The table lists the bulk modulus and formation energy of 13 crystals that contain mercury. I calculated all values with PET-MAD-S 1.6 in UPET.

```
crystal,structure,bulk modulus (GPa),formation energy (eV/atom)
SrHg2,P6/mmm,32.23,-0.543
CdHgSeS,Pmm2,51.33,-0.512
Zn3CdHgPbSe6,Cm,42.77,-0.650
Hg2B,rutile,78.46,0.727
Cd2Hg5Se7,R3m,46.69,-0.402
Zn3Hg3Te4Se2,Cm,44.97,-0.422
La3CdHg2,P-3m1,50.48,-0.503
MgZn6HgS8,P3m1,69.35,-0.986
HgCdSe2,Pmn2_1,47.41,-0.509
Cs2CdHgCl6,Fm-3m,33.08,-1.617
ZnCd2HgSe4,Pc,50.06,-0.654
MgZn3Hg2Se6,Cc,52.95,-0.755
MgZnHgTe3,C222_1,40.62,-0.619
```

At the top of the formation energy range is Hg2B with 0.727 eV/atom, and at the bottom is Cs2CdHgCl6 with -1.617 eV/atom. In this table, the formation energy and the bulk modulus show no clear relation.